This table contains maximum zone-centre phonon frequency without LO shift, formation energy and minimum optical phonon frequency of 15 crystals of three elements, computed at the rVV10 level with the unnamed plane-wave code. The mean atomic mass is derived from the chemical formula rather than from the calculations.

| crystal | structure | mean atomic mass (u) | max. phonon at Γ, no LO shift (cm⁻¹) | formation energy (eV/atom) | min. optical phonon at Γ (cm⁻¹) |
|---|---|---|---|---|---|
| SrSiP2 | P3m1 | 44 | 537.9 | −0.20 | −30 |
| HfTiS6 | Pm | 52 | 534.5 | −1.23 | 54 |
| Ga2Ge2O5 | P-3m1 | 41 | 471.6 | −1.32 | −159 |
| Co2CCl2 | P-3m1 | 40 | 466.0 | −0.13 | −110 |
| CrSBr | Pmmn | 55 | 341.1 | −0.94 | 71 |
| Pt2Sn3S10 | C2/m | 71 | 326.8 | −0.49 | 36 |
| TiCoCl6 | R3 | 40 | 313.0 | −1.39 | 67 |
| ZrSeS | P2/m | 67 | 300.0 | −1.51 | 63 |
| In2SeS | R3m | 85 | 259.7 | −0.54 | 21 |
| NbSbSe4 | P-6m2 | 88 | 247.5 | −0.32 | 10 |
| GeSb2S4 | I-4m2 | 63 | 211.7 | −0.29 | −168 |
| MgSnS2 | P4/mmm | 52 | 167.0 | −0.96 | 22 |
| Au5HBr4 | I4/mmm | 131 | 152.6 | −0.04 | −538 |
| Au5HI4 | I4/mmm | 149 | 132.2 | −0.04 | −648 |
| SnBiBr | P3m1 | 136 | 124.9 | −0.32 | 46 |

In general, the minimum optical phonon frequency is lower where the formation energy is higher. Not all crystals follow this pattern. For SnBiBr, the formation energy is −0.32 eV/atom and thus higher than the −1.32 eV/atom of Ga2Ge2O5, while the minimum optical phonon frequency of SnBiBr (46 cm⁻¹) is higher than that of Ga2Ge2O5 (−159 cm⁻¹).

Imaginary phonon frequencies are listed as negative values in the table. Where such values occur, the structure is not stable in the given form.